Point defects in crystals that contain gallium: calculated change in volume per atom, distance to the site's neighbours and density of states near the Fermi level

Here we compare 10 point defects in crystals that contain gallium in terms of their change in volume per atom, distance to the site's neighbours and density of states near the Fermi level. The values were computed with PBEsol, using the unnamed code.

<table>
<tr><th>crystal</th><th>crystal structure</th><th>defect</th><th>change in volume (%)</th><th>mean distance to neighbours (Å)</th><th>DOS within 0.4 eV of the Fermi level (states/eV per atom)</th></tr>
<tr><td>SrGa2NiPt</td><td>P4/nmm</td><td>Cu-doped, cell of 30 atoms</td><td>0.49</td><td>2.4415</td><td>0.51</td></tr>
<tr><td>GaTe</td><td>rock salt</td><td>P-doped, cell of 32 atoms</td><td>−2.22</td><td>2.6179</td><td>0.36</td></tr>
<tr><td>GaBi</td><td>zinc blende</td><td>Sn-doped, cell of 32 atoms</td><td>−0.85</td><td>2.6280</td><td>0.19</td></tr>
<tr><td>GaInSe3</td><td>R32</td><td>Zn-doped, cell of 30 atoms</td><td>−0.07</td><td>2.6407</td><td>0.45</td></tr>
<tr><td>Ga3Pt2</td><td>P-3m1</td><td>5.56% Cd</td><td>1.13</td><td>2.7150</td><td>0.24</td></tr>
<tr><td>Ga2In2BiP3</td><td>Cm</td><td>12.5% Sn</td><td>0.22</td><td>2.7177</td><td>0.17</td></tr>
<tr><td>NbGa3</td><td>I4/mmm</td><td>6.25% Mo</td><td>−0.28</td><td>2.7946</td><td>0.21</td></tr>
<tr><td>Ti2GaN</td><td>P6_3/mmc</td><td>Fe-doped, cell of 32 atoms</td><td>−0.67</td><td>2.8458</td><td>0.47</td></tr>
<tr><td>GaInSb2</td><td>Cm</td><td>Zn-doped, cell of 32 atoms</td><td>−0.35</td><td>2.8585</td><td>0.39</td></tr>
<tr><td>Nb2GaC</td><td>P6_3/mmc</td><td>Sn-doped, cell of 32 atoms</td><td>1.17</td><td>2.9985</td><td>0.41</td></tr>
</table>

The density of states near the Fermi level spans a range from 0.17 states/eV per atom for Ga2In2BiP3 with 12.5% Sn to 0.51 states/eV per atom for Cu-doped SrGa2NiPt. Knowing the change in volume per atom of a crystal here tells us little about its density of states near the Fermi level, since the two do not appear to be related in any clear way.